# Calculated formation energy and volume per atom of crystals that contain silicon

Given below are formation energy and volume per atom of 17 crystals that contain silicon, as calculated with WC using SIESTA 5.4.2.

| crystal | formation energy (eV/atom) | volume per atom (Å³) |
|---|---|---|
| SiGeO4 (I4_1md) | -2.1672 | 8.78 |
| Ru7Si4 (P-6m2) | -0.1954 | 14.11 |
| NbReSi (P-62m) | -0.5487 | 14.82 |
| ZrHfCo2Ni2Si4 (C2/m) | -0.8153 | 13.32 |
| Zn2SiSnAs4 (I-4) | -0.1139 | 23.55 |
| Zn2SiSnBi4 (I-4) | 0.2534 | 32.80 |
| Pt2SiGe (Pmc2_1) | -0.5576 | 15.83 |
| CoMoSi4 (Cmmm) | -0.2537 | 12.83 |
| Ni2Pt2Si3Ge (Pm) | -0.5416 | 13.87 |
| Si7Ge9 (Pm) | 0.0223 | 21.94 |
| ZrSi (NiAs type) | -0.5265 | 20.17 |
| Si7C (R-3m) | 0.4320 | 18.63 |
| ZrTi2TaSi4 (Pmmm) | -0.4995 | 15.54 |
| TiSi (Cmmm) | -0.6038 | 14.29 |
| Si5Sn3 (P-43m) | 0.1368 | 25.38 |
| ZrTiMoSi6 (P2) | -0.5975 | 14.50 |
| SiSnPb2 (P3m1) | 0.3834 | 34.28 |

- Where the volume per atom is larger, the formation energy is usually higher as well.
- Against this trend, the formation energy of Pt2SiGe (-0.5576 eV/atom) is lower than that of Ru7Si4 (-0.1954 eV/atom), even though the volume per atom of Pt2SiGe (15.83 Å³) is larger than that of Ru7Si4 (14.11 Å³).
- Another exception is given by ZrTiMoSi6 and CoMoSi4. The volume per atom of ZrTiMoSi6 is larger, at 14.50 Å³ against 12.83 Å³, but its formation energy of -0.5975 eV/atom is lower than that of CoMoSi4, which is -0.2537 eV/atom.
- Si7C has the highest formation energy in the table, at 0.4320 eV/atom. SiGeO4 has the lowest, at -2.1672 eV/atom.